Band gaps of crystals that contain oxygen

This table gives calculated values of band gaps for 7 crystals that contain oxygen. The calculations were done with LDA in FLEUR. The crystal structures used here had already been relaxed with PBE, which is a different method. Only the mean atomic mass column was not calculated in this way: it is taken from the formula.

| crystal | band gap (eV) | mean atomic mass (u) |
|---|---|---|
| Li2CuO2 (Immm) | 0.000 | 21.9 |
| Mg2SnO4 (Imma) | 2.426 | 33.0 |
| TiNbO4 (Cmmm) | 0.000 | 34.1 |
| CaSbO3 (cubic perovskite) | 0.000 | 42.0 |
| CaZr2SnO6 (P4/mmm) | 2.525 | 43.7 |
| Sr2ZrHfO6 (Amm2) | 3.439 | 54.1 |
| SrCaHf2O6 (P4/mmm) | 3.553 | 58.1 |

As a rule, crystals with a higher mean atomic mass also have a larger band gap, though there are exceptions. Not every pair follows this. The band gap of CaSbO3 (0.000 eV) is smaller than that of Mg2SnO4 (2.426 eV), even though CaSbO3 has a higher mean atomic mass, 42.0 u against 33.0 u.